Crystals that contain zinc: volume per atom, effective electron mass and minimum direct gap

Calculations with PBEsol in SIESTA 5.4.2 supply the volume per atom, effective electron mass and minimum direct gap of 12 crystals that contain zinc, which the following table sets side by side.

| crystal | structure | volume per atom (Å³) | electron mass (mₑ) | minimum direct gap (eV) |
|---|---|---|---|---|
| Zn3Hg3Se2S4 | P3m1 | 23.9 | 0.1 | 0.4 |
| ZnCdSnO4 | Pmma | 13.0 | 0.1 | 0.5 |
| ZnIn4CdSe8 | C2 | 27.6 | 0.1 | 0.9 |
| ZnCd3Se2S2 | Cmm2 | 25.4 | 0.1 | 0.9 |
| MgZn2Hg2S5 | Imm2 | 22.5 | 0.1 | 1.1 |
| Zn2Hg2PbS5 | Imm2 | 24.1 | 0.5 | 1.5 |
| CaZnO2 | P-4m2 | 12.6 | 0.3 | 1.8 |
| Zn2AlCuS4 | I-42m | 19.0 | 0.2 | 1.9 |
| Mg3Zn2CdS6 | P3m1 | 22.2 | 0.2 | 2.0 |
| Mg2ZnSnO4 | I4mm | 11.7 | 0.3 | 2.2 |
| MgHf2ZnO6 | R3 | 11.4 | 0.4 | 4.6 |
| MgZnF4 | P-42_1m | 11.4 | 0.5 | 5.3 |

The table shows an opposing tendency: a larger volume per atom usually goes with a smaller minimum direct gap. The trend does not hold for Zn2Hg2PbS5 and ZnCdSnO4. The volume per atom of Zn2Hg2PbS5 (24.1 Å³) exceeds that of ZnCdSnO4 (13.0 Å³), while the minimum direct gap of Zn2Hg2PbS5 (1.5 eV) is larger than the 0.5 eV of ZnCdSnO4.